For this numerical experiment the Fermi velocities of 10 crystals of the Cu3Au type were calculated with WC, using FLEUR, and the results are collected in the following table. Before these calculations, the crystal structures had been relaxed with r2SCAN. Unlike the other columns, the mean atomic mass was not calculated but derived from the formula of each crystal.

| crystal | mean Fermi velocity (×10⁵ m/s) | mean atomic mass (u) |
|---|---|---|
| TaAg3 | 2.190 | 126.14 |
| TaIr3 | 6.068 | 189.40 |
| V3Pd | 2.691 | 64.81 |
| Mn3Ge | 1.364 | 59.36 |
| YGa3 | 7.579 | 74.52 |
| Ni3Pt | 2.544 | 92.79 |
| YPt3 | 3.962 | 168.54 |
| Ta3Rh | 3.736 | 161.44 |
| YAl3 | 7.878 | 42.46 |
| In3Rh | 4.933 | 111.84 |

The Fermi velocity of YAl3, 7.878 ×10⁵ m/s, is the highest in the set, whereas that of Mn3Ge, 1.364 ×10⁵ m/s, is the lowest. No evident connection between the Fermi velocity and the mean atomic mass can be read from the table. Splitting the table into the 3 crystals that contain yttrium and the rest, we obtain mean Fermi velocity values of 6.473 ×10⁵ m/s and 3.361 ×10⁵ m/s, respectively.